Maximum zone-centre phonon frequency without LO shift and band gap for crystals of space group R3m that contain lead

These are my PBEsol results from VASP 6.6.1 for 10 crystals of space group R3m that contain lead, listing the maximum zone-centre phonon frequency without LO shift and band gap of each.

```json
[
  {"crystal": "MgPb3Te2Se2", "max. phonon at Γ, no LO shift (cm⁻¹)": 210, "band gap (eV)": 0.415},
  {"crystal": "Si6SnPb", "max. phonon at Γ, no LO shift (cm⁻¹)": 438, "band gap (eV)": 0.000},
  {"crystal": "ZnPb3Te2Se2", "max. phonon at Γ, no LO shift (cm⁻¹)": 145, "band gap (eV)": 0.151},
  {"crystal": "CdPbTeS", "max. phonon at Γ, no LO shift (cm⁻¹)": 179, "band gap (eV)": 0.168},
  {"crystal": "TiSnPb2O6", "max. phonon at Γ, no LO shift (cm⁻¹)": 775, "band gap (eV)": 2.572},
  {"crystal": "HfPbO3", "max. phonon at Γ, no LO shift (cm⁻¹)": 579, "band gap (eV)": 2.939},
  {"crystal": "ZrTiPb2O6", "max. phonon at Γ, no LO shift (cm⁻¹)": 796, "band gap (eV)": 2.542},
  {"crystal": "CdPbTeSe", "max. phonon at Γ, no LO shift (cm⁻¹)": 131, "band gap (eV)": 0.000},
  {"crystal": "GePbSeS", "max. phonon at Γ, no LO shift (cm⁻¹)": 200, "band gap (eV)": 0.174},
  {"crystal": "HfTiPb2O6", "max. phonon at Γ, no LO shift (cm⁻¹)": 809, "band gap (eV)": 2.514}
]
```

The maximum zone-centre phonon frequency without LO shift ranges from 131 cm⁻¹ for CdPbTeSe up to 809 cm⁻¹ for HfTiPb2O6. Crystals with a larger band gap mostly have a higher maximum zone-centre phonon frequency without LO shift as well, though not in every case. I'd point to HfPbO3 and HfTiPb2O6 as one exception. The band gap is 2.939 eV for HfPbO3 and 2.514 eV for HfTiPb2O6, while the maximum zone-centre phonon frequency without LO shift is 579 cm⁻¹ for HfPbO3 and 809 cm⁻¹ for HfTiPb2O6, so the maximum zone-centre phonon frequency without LO shift of HfPbO3 is lower despite its larger band gap. The 3 crystals that contain titanium have a mean maximum zone-centre phonon frequency without LO shift of 793 cm⁻¹, the others one of 269 cm⁻¹.